For 11 crystals that contain lithium, we calculated the minimum direct gaps with rSCAN, using GPAW. The results are collected in the table below. The geometries used throughout were relaxed beforehand with r2SCAN, a different method from the one used for the properties. Unlike the calculated values, the mean atomic mass comes from the formula rather than from the calculations.

| crystal | structure | mean atomic mass (u) | minimum direct gap (eV) |
|---|---|---|---|
| Cs2LiLuCl6 | Fm-3m | 66 | 5.8 |
| LiO | P6_3/mmc | 11 | 2.7 |
| Li2TiN2 | P-3m1 | 18 | 1.8 |
| LiBiTe2 | R-3m | 118 | 1.4 |
| LiGaO2 | P6_3/mmc | 27 | 3.6 |
| Li2MgGeSe4 | I-42m | 53 | 2.1 |
| LiPSe2 | C2/m | 49 | 0.2 |
| Li2HfN2 | P-3m1 | 44 | 3.1 |
| NaLiSiH6 | F-43m | 7 | 2.5 |
| LiInSe2 | P-4m2 | 70 | 1.7 |
| Cs2LiBiCl6 | Fm-3m | 69 | 4.3 |

Knowing the minimum direct gap of a crystal in this set says little about its mean atomic mass. Splitting the table, we find a mean minimum direct gap of 1.3 eV for the 3 crystals that contain selenium and of 3.1 eV for all others.